Crystals of space group R-3: minimum direct gap and volume per atom

The calculations used PBE in SIESTA 5.4.2 and cover 9 crystals of space group R-3. For each, the table gives the minimum direct gap and volume per atom.

| crystal | minimum direct gap (eV) | volume per atom (Å³) |
|---|---|---|
| SnPbBi2O6 | 1.584 | 17.360 |
| CdSnF6 | 3.639 | 15.969 |
| LiSbF6 | 4.058 | 15.391 |
| NaAsF6 | 4.522 | 14.231 |
| CdSnO3 | 0.838 | 13.788 |
| LiAsF6 | 4.482 | 12.352 |
| La2ZnNiO6 | 0.920 | 11.935 |
| LiPF6 | 7.282 | 11.453 |
| HfWH2O6 | 2.499 | 9.252 |

The minimum direct gap does not follow the volume per atom in any clear way here. The 3 crystals that contain tin have a mean volume per atom of 15.706 Å³, compared with 12.436 Å³ for the others. The volume per atom is largest for SnPbBi2O6 and smallest for HfWH2O6.

These calculations do not establish that every crystal considered here can be made. Some are known only on paper.